This table holds calculated formation energy, minimum optical phonon frequency, band gap and maximum zone-centre phonon frequency without LO shift for 7 crystals that contain bismuth. The method was LDA, and the program was VASP.

```
crystal	formation energy (eV/atom)	min. optical phonon at Γ (cm⁻¹)	band gap (eV)	max. phonon at Γ, no LO shift (cm⁻¹)
NaLi2Bi (Heusler)	-0.5674	134.8	0.3	295.4
LiMgBi (half-Heusler)	-0.4799	206.8	0.6	266.5
TlBiTeSe (R3m)	-0.3267	53.0	0.2	127.8
LaPtBi (half-Heusler)	-1.0416	92.5	0.0	137.7
Ag3Bi (Cu3Au type)	0.0866	69.2	0.0	133.4
HfRhBi (half-Heusler)	-0.6746	140.5	0.5	192.4
Li2CuBi (Heusler)	-0.2283	48.8	0.0	340.5
```

In most cases, where the minimum optical phonon frequency is higher, the band gap is larger. LaPtBi goes against this. Its minimum optical phonon frequency is higher than that of TlBiTeSe (92.5 cm⁻¹ against 53.0 cm⁻¹). Yet its band gap is smaller (0.0 eV against 0.2 eV).